Here we look at 7 selenium interstitials. For each one the table gives defect formation energy, maximum shift of a host atom and gap between filled and empty levels, calculated with PBEsol using GPAW.

| crystal | crystal structure | defect | defect formation energy (eV) | max. shift of a host atom (Å) | gap between filled and empty levels (eV) |
|---|---|---|---|---|---|
| CaSe | rock salt | Se interstitial, cell of 33 atoms | 2.5 | 0.7 | 1.728 |
| ZnIn2Se4 | I-4 | Se interstitial, cell of 36 atoms | 1.6 | 0.9 | 0.638 |
| Cd2TeSe | P-4m2 | Se interstitial, +2% biaxial strain in the (001) plane, cell of 33 atoms | 0.8 | 1.2 | 0.570 |
| Na3AlGeSe | Ima2 | Se interstitial, cell of 25 atoms | −1.4 | 2.9 | 0.355 |
| NaBiSe2 | R3m | Se interstitial, cell of 33 atoms | 1.8 | 0.1 | 0.236 |
| GaCuSe2 | I-42d | Se interstitial, cell of 33 atoms | 2.1 | 1.2 | 0.196 |
| Ge4Te2SeS | Pm | Se interstitial, −1.5% biaxial strain in the (010) plane, cell of 33 atoms | 1.1 | 2.2 | 0.043 |

On the whole, a larger maximum shift of a host atom goes with a lower defect formation energy in this table. A few crystals may not follow this. The tendency does not hold everywhere. Take the Se interstitial in GaCuSe2 and the Se interstitial in ZnIn2Se4. The maximum shift of a host atom of the Se interstitial in GaCuSe2 is 1.2 Å and that of the Se interstitial in ZnIn2Se4 is 0.9 Å, so the Se interstitial in GaCuSe2 has the larger maximum shift of a host atom. Even so, the defect formation energy of the Se interstitial in GaCuSe2 is higher than that of the Se interstitial in ZnIn2Se4, 2.1 eV compared with 1.6 eV. The largest maximum shift of a host atom in this set belongs to the Se interstitial in Na3AlGeSe, and the smallest maximum shift of a host atom belongs to the Se interstitial in NaBiSe2. Their values are 2.9 Å and 0.1 Å. Two points apply to the defects. They are neutral, and their energies are for exchange of atoms with the pure elements.